**Computed elastic constant C44, maximum zone-centre phonon frequency without LO shift and formation energy for crystals of three elements**

With PET-MAD-S 1.6 in UPET 0.3.1, the elastic constant C44, maximum zone-centre phonon frequency without LO shift and formation energy were calculated for 15 crystals of three elements, and the table collects the results. Unlike the other columns, the mean atomic mass is fixed by the formula alone.

```
crystal,C44 (GPa),"max. phonon at Γ, no LO shift (cm⁻¹)",formation energy (eV/atom),mean atomic mass (u)
Sc5PN4 (I4/m),127,562.43,-1.9258,31.18
MgSiAs2 (R-3m),49,316.73,-0.1594,50.56
NbGaS4 (R-3m),21,385.10,-0.5190,48.48
Si3Ge3N8 (R3),116,917.62,-0.6585,29.59
BaAl4Si3 (P4/mmm),20,378.55,-0.1455,41.19
AlCu2Ag (P3m1),29,278.06,-0.0610,65.49
Rb4PBr (P-6m2),8,153.31,-0.8357,75.46
Al5As2P3 (I-4m2),58,475.39,-0.6822,37.77
AlMoC (P31m),84,701.15,-0.0139,44.98
Al4P2S3 (P-6m2),15,424.81,-0.5958,29.56
Si5SnC6 (P3m1),126,924.06,-0.0580,27.60
Li2AlPd (F-43m),45,433.53,-0.5216,36.82
Cu2ICl (P3m1),10,237.34,-0.3922,72.36
ZnHg4Se5 (R3m),14,215.90,-0.3604,126.26
V3W2C5 (I-4m2),58,638.80,0.1422,58.06
```

As a tendency, crystals whose elastic constant C44 is higher also have a higher maximum zone-centre phonon frequency without LO shift. The tendency does not hold for MgSiAs2 and Al4P2S3: the elastic constant C44 of MgSiAs2 is higher (49 GPa against 15 GPa), but its maximum zone-centre phonon frequency without LO shift, 316.73 cm⁻¹, is lower than that of Al4P2S3, 424.81 cm⁻¹. At the extremes of maximum zone-centre phonon frequency without LO shift stand Si5SnC6 with 924.06 cm⁻¹ and Rb4PBr with 153.31 cm⁻¹. Averaged over the 3 crystals that contain carbon, the maximum zone-centre phonon frequency without LO shift is 754.67 cm⁻¹, against 398.23 cm⁻¹ for the rest.